## Debye temperature, bulk modulus and mean nearest-neighbour distance of crystals of space group P3m1

The table below lists the Debye temperature, bulk modulus and mean nearest-neighbour distance of 15 crystals of space group P3m1, all calculated with WC in SIESTA 5.4.2.

\begin{tabular}{lrrr}
\hline
crystal & elastic Debye temperature (K) & bulk modulus (GPa) & mean nearest-neighbour distance (Å) \\
\hline
MgHgTe2 & 143 & 38.1 & 2.82 \\
AlGaBi2 & 188 & 43.0 & 2.76 \\
Mg2HgTe2Se & 164 & 41.5 & 2.73 \\
GaAlSb2 & 264 & 52.8 & 2.67 \\
GeSn & 234 & 51.3 & 2.65 \\
MgHgSe2 & 162 & 48.4 & 2.62 \\
In2AsP & 261 & 61.6 & 2.58 \\
CdHgSeS & 156 & 58.6 & 2.57 \\
Al2SbAs & 317 & 60.2 & 2.53 \\
Ga2SbAs & 275 & 57.6 & 2.53 \\
Ga2AsP & 373 & 75.8 & 2.40 \\
Zn3CdSeS3 & 266 & 67.8 & 2.38 \\
MgZnS2 & 323 & 63.7 & 2.37 \\
CuAsS2 & 339 & 91.1 & 2.32 \\
B2SbAs & 543 & 111.4 & 2.14 \\
\hline
\end{tabular}

The highest Debye temperature in the table belongs to B2SbAs (543 K). The lowest Debye temperature belongs to MgHgTe2 (143 K). On the whole, bulk modulus and Debye temperature go together here: where the bulk modulus is higher, the Debye temperature is usually higher too. Counterexample: In2AsP, bulk modulus 61.6 GPa, Debye temperature 261 K, against Ga2SbAs, bulk modulus 57.6 GPa, Debye temperature 275 K. The bulk modulus is higher for In2AsP, the Debye temperature lower. Splitting the table, the 4 entries that contain mercury come out at a mean Debye temperature of 156 K, compared with 308 K for the remainder.